**Calculated maximum atomic spin moment and density of states near the Fermi level of point defects in crystals that contain manganese**

Each row of the table is one of 6 point defects in crystals that contain manganese, and the columns give its maximum atomic spin moment and density of states near the Fermi level. The numbers were calculated in FLEUR with PW91. All crystal structures were first relaxed with PBEsol, and the calculations were then done on those structures.

```json
[
  {"crystal": "MnCoNi3Pt3", "crystal structure": "P4mm", "defect": "16.7% Fe", "max. spin moment of an atom (μB)": 3.372, "DOS within 0.4 eV of the Fermi level (states/eV per atom)": 1.1},
  {"crystal": "MnFeNi5Pt", "crystal structure": "P4/mmm", "defect": "20% Li", "max. spin moment of an atom (μB)": 3.315, "DOS within 0.4 eV of the Fermi level (states/eV per atom)": 0.8},
  {"crystal": "MnGa", "crystal structure": "P4/mmm", "defect": "6.25% Mo, +1.5% biaxial strain in the (001) plane", "max. spin moment of an atom (μB)": 2.595, "DOS within 0.4 eV of the Fermi level (states/eV per atom)": 0.5},
  {"crystal": "MnCo6Pt", "crystal structure": "P4/mmm", "defect": "4.17% Zn", "max. spin moment of an atom (μB)": 2.217, "DOS within 0.4 eV of the Fermi level (states/eV per atom)": 1.4},
  {"crystal": "MnAlIn", "crystal structure": "Fmmm", "defect": "25% Ge", "max. spin moment of an atom (μB)": 1.860, "DOS within 0.4 eV of the Fermi level (states/eV per atom)": 0.6},
  {"crystal": "NbMnSi", "crystal structure": "P-62m", "defect": "16.7% Ga", "max. spin moment of an atom (μB)": 0.577, "DOS within 0.4 eV of the Fermi level (states/eV per atom)": 0.8}
]
```

Of the crystals listed, MnCoNi3Pt3 with 16.7% Fe has the largest maximum atomic spin moment (3.372 μB) and NbMnSi with 16.7% Ga the smallest (0.577 μB). Knowing the maximum atomic spin moment of a crystal in this table tells you little about its density of states near the Fermi level.